Crystals that contain germanium: calculated minimum direct gaps

The table below lists the minimum direct gaps of 9 crystals that contain germanium, which I calculated with PBE0 in VASP 6.6.1. Before these calculations, all structures had been relaxed with PBE. The column with the mean atomic mass comes from the formula alone.

```
crystal,structure,mean atomic mass (u),minimum direct gap (eV)
Si3GeO8,P-4,23.74,7.76
Si3GeO8,P2/m,23.74,6.17
GeO2,P6_222,34.88,5.51
Ge3N4,Fd-3m,39.13,3.94
Ge2SnN4,P2_1/m,45.71,3.00
NaInGeS4,P6_3,48.38,2.97
Hf3GeO8,P-43m,61.34,6.78
K2Ge2Se5,P2_1/m,68.70,3.57
V3GeTe5Se,Fmm2,94.24,1.49
```

In general, a larger minimum direct gap goes with a lower mean atomic mass in this set, with some exceptions. One exception is Hf3GeO8: its minimum direct gap is larger than that of Ge3N4 (6.78 eV against 3.94 eV), yet its mean atomic mass is higher (61.34 u against 39.13 u). The minimum direct gap ranges from 1.49 eV for V3GeTe5Se to 7.76 eV for Si3GeO8 (P-4).